## Crystals of space group P-4m2: band gap, effective electron mass and effective hole mass

For 12 crystals of space group P-4m2, the band gap, effective electron mass and effective hole mass were calculated with mBJ using VASP 6.6.1. The results are collected in the following table. The geometries were not relaxed in these calculations but taken from an earlier relaxation with PBEsol. Unlike the other columns, the mean atomic mass is not obtained from the calculations but from the composition.

| crystal | band gap (eV) | electron mass (mₑ) | hole mass (mₑ) | mean atomic mass (u) |
|---|---|---|---|---|
| GaBP2 | 1.2 | 0.28 | 0.305 | 35.62 |
| InBN2 | 1.7 | 0.25 | 0.492 | 38.41 |
| GaInP2 | 2.0 | 0.16 | 0.276 | 61.62 |
| MgZnCd2O4 | 2.1 | 0.34 | 1.118 | 47.31 |
| YAlN2 | 2.1 | 0.36 | 1.270 | 35.98 |
| ScInN2 | 2.4 | 0.35 | 1.181 | 46.95 |
| MgCdTe2 | 2.5 | 0.20 | 0.421 | 97.98 |
| MgZnTe2 | 2.7 | 0.22 | 0.421 | 86.22 |
| MgCdO2 | 2.8 | 0.39 | 1.312 | 42.18 |
| Zr2HfSiO8 | 3.2 | 0.51 | 1.570 | 43.08 |
| MgZnSe2 | 3.3 | 0.23 | 0.545 | 61.91 |
| Hf2SiGeO8 | 4.3 | 0.70 | 3.123 | 48.81 |

A larger effective electron mass generally goes together with a larger effective hole mass in this table. The tendency does not hold for GaBP2 and MgZnSe2. Although the effective electron mass of GaBP2 is larger (0.28 mₑ, compared with 0.23 mₑ), its effective hole mass of 0.305 mₑ is smaller than the 0.545 mₑ of MgZnSe2.

The mean effective hole mass is 1.781 mₑ among the 4 crystals that contain oxygen and 0.614 mₑ among those that do not. The largest effective hole mass in the table belongs to Hf2SiGeO8, at 3.123 mₑ. The smallest belongs to GaInP2, at 0.276 mₑ.